This table holds calculated volume per atom, transverse speed of sound, maximum atomic spin moment and Young's modulus for 11 crystals that contain oxygen. The method was r2SCAN, run in the unnamed plane-wave code.

```
crystal           structure  volume per atom (Å³)  transverse speed of sound (km/s)  max. spin moment of an atom (μB)  Young's modulus (GPa)
Mg2VO3                 C2/m                 9.478                               5.4                              2.28                  305.5
Ba2AlRuO6             Fm-3m                12.315                               3.9                              1.69                  258.1
TiNiO3                  R-3                10.002                               4.2                              1.63                  238.5
Sr2FeRuO6             Fm-3m                12.138                               4.0                              3.85                  236.9
MnHgO3     cubic perovskite                10.634                               3.1                              2.42                  231.4
Ba2InOsO6             Fm-3m                13.970                               3.3                              1.37                  220.3
HfTiNi2O6                R3                10.598                               3.4                              1.65                  213.5
GdGaO3                  R3c                11.195                               3.1                              6.86                  204.3
CaLa2MnO6               R-3                13.012                               3.0                              2.64                  144.1
ScFeBi2O6                R3                13.172                               2.2                              3.87                  102.5
Gd4BiSbO4            P4/mmm                20.563                               2.0                              6.92                   90.0
```

The Young's modulus ranges from 90.0 GPa for Gd4BiSbO4 to 305.5 GPa for Mg2VO3. Where the Young's modulus is higher, the transverse speed of sound is mostly higher too. MnHgO3 and HfTiNi2O6 break the tendency. With 231.4 GPa, the Young's modulus of MnHgO3 is higher than the 213.5 GPa of HfTiNi2O6. Its transverse speed of sound, 3.1 km/s, is lower than the 3.4 km/s of HfTiNi2O6.